## Films that contain caesium and their calculated ionisation energy and band gap

Calculations with GPAW 26.7.0 at the r2SCAN level supply the ionisation energy and band gap of the 6 films that contain caesium assembled in the table. The geometries entering these calculations stem from an earlier relaxation with PBE.

| crystal | crystal structure | film | ionisation energy (eV) | band gap (eV) |
|---|---|---|---|---|
| CsGaS2(001) | C2/c | 16.6 Å | 5.482 | 3.102 |
| CsRbS(111) | – | 9 Å, Cs at the surface | 2.528 | 1.967 |
| CsI(110) | CsCl type | 16.5 Å | 5.189 | 4.060 |
| CsAlBr4(100) | Pnma | 12.6 Å | 7.135 | 5.085 |
| CsInI2(10-10) | P-3m1 | 9.0 Å | 5.379 | 2.977 |
| CsH(110) | CsCl type | 21.8 Å | 3.001 | 2.623 |

Of the crystals in the table, CsAlBr4(100) has the highest ionisation energy, at 7.135 eV, while CsRbS(111) has the lowest, at 2.528 eV. The data suggest that the band gap is generally larger in crystals whose ionisation energy is higher. One departure from the trend concerns CsGaS2(001) and CsI(110). Although the ionisation energy of CsGaS2(001) is higher, at 5.482 eV compared with 5.189 eV, its band gap is smaller, 3.102 eV against 4.060 eV.